Calculated minimum direct gaps for crystals that contain indium

Using SIESTA 5.4.2 at the LDA level, we computed the minimum direct gaps of 10 crystals that contain indium. The table collects these results. Each crystal structure was first relaxed with PBE+D3(BJ), and the calculations started from these geometries. Unlike the other values, the mean atomic mass needs no calculation beyond the formula.

\begin{tabular}{lrrr}
\hline
crystal & structure & minimum direct gap (eV) & mean atomic mass (u) \\
\hline
In2O3 & Fdd2 & 0.4 & 55.5 \\
MgIn2SiO6 & P-6m2 & 0.7 & 37.8 \\
LiInP2O6 & C2 & 2.4 & 28.0 \\
InB5N6 & P-62m & 3.2 & 21.1 \\
InAgP2O6 & C2 & 1.6 & 38.1 \\
In3TeSeS & Cm & 0.2 & 97.2 \\
InAuP2O6 & C2 & 0.5 & 47.0 \\
ScInTeSe2 & R3m & 1.2 & 89.1 \\
InB5N6 & R32 & 3.1 & 21.1 \\
Al2InBN4 & Amm2 & 0.5 & 29.5 \\
\hline
\end{tabular}

- Of the crystals in the table, InB5N6 (P-62m) has the largest minimum direct gap, 3.2 eV, and In3TeSeS has the smallest, 0.2 eV.
- In most cases, the crystal with the larger minimum direct gap has the lower mean atomic mass.
- The tendency does not hold for ScInTeSe2 and Al2InBN4. The minimum direct gap of ScInTeSe2 is larger, 1.2 eV against 0.5 eV, but its mean atomic mass, 89.1 u, is higher than that of Al2InBN4, 29.5 u.
- If we take only the 3 crystals that contain boron, we find a mean minimum direct gap of 2.3 eV, compared with 1.0 eV for all others.